Calculated density and volume per atom for crystals that contain rubidium

Listed here are 12 crystals that contain rubidium together with their density and volume per atom, each obtained from a PET-OMAD-S calculation in UPET.

| crystal | density (g/cm³) | volume per atom (Å³) |
|---|---|---|
| RbWO3 (cubic perovskite) | 8.5 | 12.419 |
| RbBe2BO3F2 (R32) | 2.9 | 12.655 |
| RbKMg2F6 (Fm-3m) | 3.6 | 13.071 |
| RbNaH2 (P4/mmm) | 2.2 | 20.851 |
| RbYCdN2 (P222) | 4.4 | 23.990 |
| RbW (CsCl type) | 9.0 | 24.851 |
| Rb2LuYMg8Sb8 (C2/m) | 4.6 | 28.874 |
| RbK2Cl3 (Immm) | 2.3 | 31.943 |
| Rb2Se3 (Cmc2_1) | 4.2 | 32.156 |
| Rb2TeBr6 (Fm-3m) | 4.2 | 34.346 |
| Rb5Sr2Bi3 (I4/mmm) | 4.4 | 46.211 |
| Cs3Rb (Fm-3m) | 2.0 | 98.769 |

Across these crystals, knowing the density says little about the volume per atom. The densities here are computed as the mean atomic mass in u divided by the volume per atom in Å³, times 1.6605 to convert to g/cm³. At 9.0 g/cm³, the density of RbW is the highest listed, whereas that of Cs3Rb, at 2.0 g/cm³, is the lowest.